### Crystals of space group Pa-3 compared by mean nearest-neighbour distance and minimum direct gap

This table holds mean nearest-neighbour distance and minimum direct gap for 8 crystals of space group Pa-3. The values come from r2SCAN calculations in VASP.

| crystal | mean nearest-neighbour distance (Å) | minimum direct gap (eV) |
|---|---|---|
| OsS2 | 2.280 | 0.494 |
| SnO2 | 2.082 | 1.650 |
| MgH2 | 1.951 | 3.907 |
| GeO2 | 1.921 | 1.848 |
| BaO2 | 1.899 | 3.022 |
| SiO2 | 1.816 | 5.353 |
| PtN2 | 1.641 | 1.872 |
| AlHO2 | 1.373 | 6.496 |

The mean nearest-neighbour distance is largest for OsS2 (2.280 Å) and smallest for AlHO2 (1.373 Å). The minimum direct gap tends to be smaller where the mean nearest-neighbour distance is larger. Compare MgH2 and PtN2: the mean nearest-neighbour distance is 1.951 Å against 1.641 Å, the minimum direct gap 3.907 eV against 1.872 eV, so MgH2 combines a larger mean nearest-neighbour distance with a minimum direct gap that is larger. In the series SiO2 1.816 Å, GeO2 1.921 Å, SnO2 2.082 Å, one element moves down its group, and the mean nearest-neighbour distance rises at each step.